**Crystals that contain nitrogen: calculated elastic constant C12, transverse speed of sound, mean nearest-neighbour distance and elastic constant C33**

For 6 crystals that contain nitrogen, the elastic constant C12, transverse speed of sound, mean nearest-neighbour distance and elastic constant C33 given below were computed with UPET at the PET-OMat-S level.

| crystal | C12 (GPa) | transverse speed of sound (km/s) | mean nearest-neighbour distance (Å) | C33 (GPa) |
|---|---|---|---|---|
| W3MoN4 (P3m1) | 231 | 2.5 | 2.0104 | 677 |
| TaRuCN (P3m1) | 181 | 2.0 | 2.1217 | 522 |
| HfRuN2 (P-3m1) | 161 | 2.7 | 2.2349 | 480 |
| SiGe4SnN8 (R3m) | 113 | 5.0 | 1.9165 | 456 |
| Sc2ZrN3 (P-3m1) | 105 | 5.4 | 2.2630 | 410 |
| NbFeN2 (P-4m2) | 38 | 2.0 | 1.9360 | 177 |

The highest elastic constant C12 in the table, 231 GPa, belongs to W3MoN4, and the lowest, 38 GPa, to NbFeN2. The ranking by elastic constant C33 coincides completely with the ranking by elastic constant C12.